The workflow computed lattice parameter a, maximum zone-centre phonon frequency without LO shift and elastic constant C44 for 12 crystals of the CsCl type. It used MACE-MPA-0 as the method and MACE 0.3.16 as the program. The results are collected in the following table.

<table>
<tr><th>crystal</th><th>a (Å)</th><th>max. phonon at Γ, no LO shift (cm⁻¹)</th><th>C44 (GPa)</th></tr>
<tr><td>AgSn</td><td>3.5803</td><td>70.4</td><td>6</td></tr>
<tr><td>ZnAg</td><td>3.1806</td><td>140.5</td><td>48</td></tr>
<tr><td>CoMo</td><td>2.9814</td><td>87.0</td><td>81</td></tr>
<tr><td>ZnCu</td><td>2.9635</td><td>188.1</td><td>84</td></tr>
<tr><td>NbCu</td><td>3.1229</td><td>186.4</td><td>94</td></tr>
<tr><td>TiCu</td><td>3.0791</td><td>179.6</td><td>75</td></tr>
<tr><td>ZnNi</td><td>2.8902</td><td>214.3</td><td>104</td></tr>
<tr><td>HfRu</td><td>3.2441</td><td>146.1</td><td>75</td></tr>
<tr><td>ZrRu</td><td>3.2775</td><td>162.3</td><td>57</td></tr>
<tr><td>GaCo</td><td>2.8818</td><td>207.8</td><td>105</td></tr>
<tr><td>TiRu</td><td>3.0768</td><td>209.1</td><td>82</td></tr>
<tr><td>ScAl</td><td>3.3947</td><td>278.6</td><td>85</td></tr>
</table>

Sorting by maximum zone-centre phonon frequency without LO shift gives a rough picture of the elastic constant C44. Crystals with a higher maximum zone-centre phonon frequency without LO shift mostly also have a higher elastic constant C44. The tendency does not hold for every pair. For ZrRu, the maximum zone-centre phonon frequency without LO shift is higher than for CoMo (162.3 cm⁻¹ and 87.0 cm⁻¹), but the elastic constant C44 is lower (57 GPa and 81 GPa). A further exception concerns TiRu and NbCu. Of the two, TiRu has the higher maximum zone-centre phonon frequency without LO shift: 209.1 cm⁻¹ compared with 186.4 cm⁻¹. Yet the elastic constant C44 of TiRu is lower than that of NbCu: 82 GPa compared with 94 GPa. The series TiRu 209.1 cm⁻¹, ZrRu 162.3 cm⁻¹, HfRu 146.1 cm⁻¹ replaces one element by the next one down its group. Each step lowers the maximum zone-centre phonon frequency without LO shift. Of all crystals in the table, ScAl has the highest maximum zone-centre phonon frequency without LO shift, with 278.6 cm⁻¹. AgSn has the lowest, with 70.4 cm⁻¹.